Listed below are the formation energy, Young's modulus, bulk modulus and mean nearest-neighbour distance of 11 crystals that contain lead. None of the values is taken from experiment: each was calculated with PET-OMAD-S, with UPET 0.3.1 used for the runs.

| crystal | structure | formation energy (eV/atom) | Young's modulus (GPa) | bulk modulus (GPa) | mean nearest-neighbour distance (Å) |
|---|---|---|---|---|---|
| SiSnPbC | Pmm2 | 0.8708 | 77 | 70.3 | 2.3591 |
| Si3PbC4 | P-43m | 0.3265 | 249 | 179.2 | 1.9569 |
| Ge7Pb3 | R3m | 0.2147 | 52 | 47.1 | 2.5716 |
| Be2Pb2As3P | R3m | 0.1001 | 73 | 59.3 | 2.3815 |
| GaCu6Pb | Pmm2 | 0.0552 | 94 | 105.4 | 2.5381 |
| NbRhPb | half-Heusler | -0.1593 | 121 | 143.4 | 2.6904 |
| ZnSn2Pb3Te6 | C2/m | -0.2948 | 53 | 43.4 | 3.0388 |
| Cd3Pb9Te6Se4S2 | C2/m | -0.4226 | 52 | 47.4 | 2.9946 |
| Sn4Pb4TeSe3S4 | I4/mmm | -0.4532 | 61 | 51.5 | 2.9615 |
| MgPb3S4 | Pm-3m | -0.6849 | 78 | 58.9 | 2.8880 |
| SrPb3S4 | Pm-3m | -0.9788 | 70 | 53.6 | 2.9609 |

The formation energy and the mean nearest-neighbour distance are seen to move in opposite directions in most cases, so that crystals with a higher formation energy tend to show a smaller mean nearest-neighbour distance. An exception to this is found in ZnSn2Pb3Te6 and MgPb3S4. The formation energy of ZnSn2Pb3Te6 is higher (-0.2948 eV/atom against -0.6849 eV/atom), yet its mean nearest-neighbour distance is larger, at 3.0388 Å compared with 2.8880 Å. The largest mean nearest-neighbour distance in the table is found for ZnSn2Pb3Te6, at 3.0388 Å, and the smallest mean nearest-neighbour distance for Si3PbC4, at 1.9569 Å.